**Results for crystals that contain tellurium: volume per atom, band gap and density**

The table below lists the volume per atom, band gap and density I have calculated so far for 12 crystals that contain tellurium, using PBE+D3 in GPAW. Mean atomic masses follow from the formulas alone. They are not output of the calculations.

| crystal | structure | volume per atom (Å³) | band gap (eV) | mean atomic mass (u) | density (g/cm³) |
|---|---|---|---|---|---|
| Li2Te | antifluorite | 21.9 | 2.4 | 47.16 | 3.571 |
| Mg2TeS | R3m | 27.4 | 1.5 | 52.07 | 3.157 |
| ZnTe | P6_422 | 25.5 | 0.5 | 96.49 | 6.295 |
| GaIn3TeSe3 | P3m1 | 30.2 | 0.2 | 97.34 | 5.355 |
| GaTe | P6_3mc | 31.0 | 0.3 | 98.66 | 5.284 |
| Zn2HgTe2Se | P3m1 | 28.4 | 0.0 | 110.92 | 6.474 |
| InTe | rock salt | 30.1 | 0.0 | 121.21 | 6.697 |
| Cd3HgTe4 | P-43m | 34.5 | 0.4 | 131.03 | 6.300 |
| ZnPbTe2 | P3m1 | 36.1 | 0.4 | 131.94 | 6.077 |
| HgCdTe2 | P-4m2 | 34.7 | 0.0 | 142.05 | 6.796 |
| AuTe2I | Pmma | 31.2 | 0.0 | 144.77 | 7.710 |
| CdHg3Te4 | P-43m | 34.9 | 0.0 | 153.07 | 7.287 |

AuTe2I comes out with the highest density in the table, 7.710 g/cm³, while the lowest density, 3.157 g/cm³, belongs to Mg2TeS. On the whole, a higher mean atomic mass is mostly found in the crystals whose density is higher.

I note an exception in Zn2HgTe2Se compared with ZnPbTe2: its density is higher (6.474 g/cm³ versus 6.077 g/cm³), while its mean atomic mass is lower (110.92 u versus 131.94 u). Density is the mean atomic mass divided by the volume per atom. The atoms of ZnPbTe2 are heavier than those of Zn2HgTe2Se, but its volume per atom is 36.1 Å³ against 28.4 Å³, and this is why ZnPbTe2 ends up the less dense of the two. Among the crystals that contain mercury, 4 in all, the density averages 6.714 g/cm³, against 5.518 g/cm³ for the others.